The table lists the density, mean nearest-neighbour distance, formation energy and band gap of 10 crystals of space group C2/m, calculated with optB88-vdW in SIESTA 5.4.2.

| crystal | density (g/cm³) | mean nearest-neighbour distance (Å) | formation energy (eV/atom) | band gap (eV) |
|---|---|---|---|---|
| Y2Si2O7 | 4.0 | 1.7588 | -3.46 | 4.791 |
| ZrHfO4 | 6.4 | 2.0724 | -3.81 | 4.029 |
| NbS2Cl2 | 3.5 | 2.3638 | -1.38 | 1.208 |
| Cd3Ag2Sn | 8.7 | 3.0227 | 0.02 | 0.000 |
| Ta5CrC6 | 13.0 | 2.1997 | -0.59 | 0.000 |
| Ni3Sn4 | 8.3 | 2.6193 | -0.12 | 0.000 |
| TaNbV2O8 | 6.3 | 1.9984 | -2.96 | 0.000 |
| TaNb4N5 | 9.4 | 2.1778 | -1.37 | 0.000 |
| TaNb4P5 | 7.1 | 2.4948 | -0.62 | 0.000 |
| TaNb4As5 | 8.2 | 2.6379 | -0.25 | 0.000 |

At 3.0227 Å, the mean nearest-neighbour distance of Cd3Ag2Sn is the largest in the table. At 1.7588 Å, that of Y2Si2O7 is the smallest. Formation energy and mean nearest-neighbour distance mostly change together, with higher formation energies going along with larger mean nearest-neighbour distances. Compare Y2Si2O7 and ZrHfO4. With -3.46 eV/atom, the formation energy of Y2Si2O7 is higher than the -3.81 eV/atom of ZrHfO4, yet its mean nearest-neighbour distance, 1.7588 Å, is smaller than 2.0724 Å. Down the group, the mean nearest-neighbour distance increases steadily: TaNb4N5 2.1778 Å, TaNb4P5 2.4948 Å, TaNb4As5 2.6379 Å.